**Crystals that contain oxygen, calculated band gap and volume per atom**

The table lists band gap and volume per atom for 12 crystals that contain oxygen, calculated with PBEsol in SIESTA 5.4.2. Mean atomic masses are fixed by the formulas and need no calculation.

```
crystal               band gap (eV)  mean atomic mass (u)  volume per atom (Å³)
Sc2O3 (C2/m)                    3.5                  27.6                10.945
Fe2PO5 (I4_1/amd)               0.0                  27.8                11.040
Li4AlGa3O8 (C2)                 3.4                  24.5                11.191
LuAlO3 (P2_1/m)                 3.5                  50.0                11.225
Sr2FeRuO6 (Fm-3m)               0.0                  42.8                11.677
Sr2InCu3O7 (Pmmm)               0.0                  45.6                12.222
Hf2SnPb3O9 (Cm)                 2.9                  82.8                14.083
Pd2PbO3 (Cmmm)                  0.0                  78.0                14.595
Ba2LaSbO6 (Fm-3m)               3.8                  63.1                16.241
Sr3Ru2Br2O5 (I4/mmm)            0.0                  58.7                16.831
Hf2SiGeO8 (P3m1)                3.5                  48.8                23.821
Ca4Sb2O (I4/mmm)                0.9                  60.0                24.926
```

The largest volume per atom belongs to Ca4Sb2O (24.926 Å³), the smallest to Sc2O3 (10.945 Å³). Crystals with a larger volume per atom mostly have a higher mean atomic mass as well.

Hf2SiGeO8 and Hf2SnPb3O9 break the pattern. The volume per atom of Hf2SiGeO8 is larger (23.821 Å³ against 14.083 Å³), but its mean atomic mass is lower (48.8 u against 82.8 u). Li4AlGa3O8 and LuAlO3 have nearly the same volume per atom (11.191 Å³ and 11.225 Å³) but clearly different mean atomic masses (24.5 u and 50.0 u).